### Longitudinal speed of sound, elastic constant C44, shear modulus and bulk modulus across crystals that contain indium

In this section we look at 13 crystals that contain indium, whose longitudinal speed of sound, elastic constant C44, shear modulus and bulk modulus were calculated with SevenNet-l3i5+D3(BJ) in SevenNet 0.13.0 and are given in the table below.

```
crystal        structure  longitudinal speed of sound (km/s)  C44 (GPa)  shear modulus (GPa)  bulk modulus (GPa)
GaInSb2             P3m1                                 3.2       11.5                 13.5                  40
AlInCu2Te4           I-4                                 3.7       27.6                 19.1                  54
Na2InH4BrO4       P4/nmm                                 4.0       21.0                 12.7                  34
GaInS3               R3c                                 4.4        6.3                 12.9                  70
ScInCdO4             R3m                                 5.7       26.2                 35.4                 138
ScGaIn4N6             P3                                 5.7       46.6                 50.0                 136
GaInCu2O4          P-3m1                                 5.8       24.8                 44.2                 148
GaIn4BN6              P3                                 5.9       56.7                 61.6                 148
GaInN2              P3m1                                 6.0       54.0                 63.6                 146
Y2AlGa3In2O12         R3                                 6.6       65.7                 68.3                 172
ScInO3               R3c                                 6.8       68.8                 65.7                 167
AlInO3               R3c                                 7.1       89.8                 97.3                 174
AlInO3               R32                                 7.3       82.6                 87.3                 197
```

In most cases, a crystal with a higher longitudinal speed of sound also has a higher bulk modulus, though this should be read as a tendency rather than a strict rule. The tendency does not hold for GaInN2 and GaInCu2O4. With a higher longitudinal speed of sound (6.0 km/s against 5.8 km/s), GaInN2 still has a lower bulk modulus (146 GPa against 148 GPa). Calculations of this kind do not tell us whether all of these crystals can actually be made, and some of them exist only on paper.